# Calculated minimum direct gaps of crystals of four elements

For 10 crystals of four elements, minimum direct gaps were computed at the HSE06@PBE level using GPAW and are summarized in the table. All structures had been relaxed with PBEsol prior to these calculations. Mean atomic masses are derived from the formulae and do not result from the calculations.

| crystal | mean atomic mass (u) | minimum direct gap (eV) |
|---|---|---|
| Li4YSbO6 (C2) | 28 | 5.59 |
| Li2CdGeO4 (C2/m) | 33 | 3.81 |
| Mg2ZrHfO6 (P4/mmm) | 41 | 2.65 |
| TaNbGeO6 (P4_2nm) | 49 | 2.10 |
| Al2In2AsP3 (Amm2) | 56 | 2.04 |
| Ba2LiInO4 (P4/mmm) | 58 | 3.41 |
| Zn3CdSe3S (R3m) | 72 | 2.17 |
| Hf2SnPbO6 (P4/mmm) | 78 | 3.07 |
| MgCdSn2As4 (I-4) | 84 | 0.69 |
| Zn3Cd4Te6Se (Cm) | 106 | 1.56 |

The largest minimum direct gap is found for Li4YSbO6, the smallest minimum direct gap for MgCdSn2As4. Crystals with a higher mean atomic mass tend to have a smaller minimum direct gap. Compared with TaNbGeO6, Hf2SnPbO6 has a higher mean atomic mass (78 u against 49 u), while its minimum direct gap is larger (3.07 eV against 2.10 eV). The tendency is also broken by Ba2LiInO4 relative to Mg2ZrHfO6: mean atomic mass of 58 u against 41 u, but minimum direct gap of 3.41 eV against 2.65 eV, so the minimum direct gap of Ba2LiInO4 is larger despite its higher mean atomic mass. For the subset of 3 crystals that contain lithium, the mean minimum direct gap is 4.27 eV. For the remaining crystals it is 2.04 eV.